## Crystals of space group Cmcm, calculated density, formation energy and band gap

This table holds calculated density, formation energy and band gap for 11 crystals of space group Cmcm. The method is PBEsol, and the program is ABINIT.

| crystal | density (g/cm³) | formation energy (eV/atom) | band gap (eV) |
|---|---|---|---|
| NaMg2 | 1.55 | 0.09 | 0.00 |
| Na2TeO4 | 3.62 | −1.29 | 2.23 |
| Na2SeO4 | 3.22 | −1.38 | 3.47 |
| LiH2ClO | 1.86 | −1.44 | 5.51 |
| Na2SnO3 | 3.96 | −1.61 | 1.98 |
| Na2SO4 | 2.70 | −1.89 | 5.11 |
| MgSO4 | 2.80 | −2.03 | 5.64 |
| BaBiClO2 | 6.38 | −2.05 | 3.20 |
| BaSbClO2 | 5.29 | −2.14 | 2.91 |
| LiTaO3 | 5.65 | −2.60 | 3.79 |
| NaTaO3 | 7.13 | −2.72 | 2.47 |

The formation energy is mostly lower where the density is higher. Na2TeO4 and Na2SO4 break the pattern. The density of Na2TeO4 is higher (3.62 g/cm³ against 2.70 g/cm³), but its formation energy is higher (−1.29 eV/atom against −1.89 eV/atom). Na2SnO3 likewise runs against the trend. Its density of 3.96 g/cm³ is higher than the 2.80 g/cm³ of MgSO4, while its formation energy of −1.61 eV/atom is higher than the −2.03 eV/atom of MgSO4.